# Comparing band gap and formation energy in crystals of space group Fdd2

What the table holds is the band gap and formation energy of 14 crystals of space group Fdd2, and every value comes from a PBEsol calculation run in GPAW.

| crystal | band gap (eV) | formation energy (eV/atom) |
|---|---|---|
| P2O5 | 5.5 | -1.963 |
| GeS2 | 2.4 | -0.352 |
| Cs2Te | 1.9 | -0.969 |
| ZnPCN | 1.5 | 0.257 |
| Sr3P4 | 0.8 | -0.997 |
| Sr3As2 | 0.7 | -1.013 |
| Sr3Sb4 | 0.2 | -0.842 |
| BaSbBr | 0.0 | -1.042 |
| Sr2AlPd2 | 0.0 | -0.640 |
| LiPb | 0.0 | -0.242 |
| Sr3Bi4 | 0.0 | -0.742 |
| TaSiGe | 0.0 | -0.385 |
| TiWSn4 | 0.0 | -0.112 |
| ZrHfN2 | 0.0 | -1.891 |

As for formation energy and band gap, I can't see a clear link between them in these numbers. Of all the crystals here, ZnPCN gives the highest formation energy, 0.257 eV/atom, and P2O5 the lowest formation energy, -1.963 eV/atom.